This table summarizes shear modulus and lattice parameter a of 9 crystals with the Heusler structure, as computed at the PBE level with GPAW.

```
crystal,shear modulus (GPa),a (Å)
NaGa2Cd,6,6.98
NbWMo2,112,6.39
TaV2W,56,6.25
LiGa2Pd,28,6.19
NbAlRu2,118,6.18
TaAlFe2,140,5.92
NbAlFe2,128,5.92
Al2CoNi,77,5.76
VAlFe2,138,5.72
```

The highest shear modulus in the table belongs to TaAlFe2 (140 GPa), the lowest to NaGa2Cd (6 GPa). In general, shear modulus falls as lattice parameter a rises in this set.

An exception is NbWMo2, whose lattice parameter a of 6.39 Å exceeds that of LiGa2Pd (6.19 Å), yet whose shear modulus (112 GPa) is higher than that of LiGa2Pd (28 GPa). NbAlRu2 and Al2CoNi also deviate from this trend. Although NbAlRu2 has the larger lattice parameter a (6.18 Å against 5.76 Å for Al2CoNi), its shear modulus is higher, at 118 GPa compared with 77 GPa. For LiGa2Pd and NbAlRu2, the lattice parameters a almost coincide at 6.19 Å and 6.18 Å, while the shear moduli are 28 GPa and 118 GPa. Among the 5 crystals that contain aluminium, the mean shear modulus is 120 GPa. For all others it is 50 GPa. Replacing one element by its heavier group neighbour shifts shear modulus without a consistent direction: VAlFe2 138 GPa, NbAlFe2 128 GPa, TaAlFe2 140 GPa.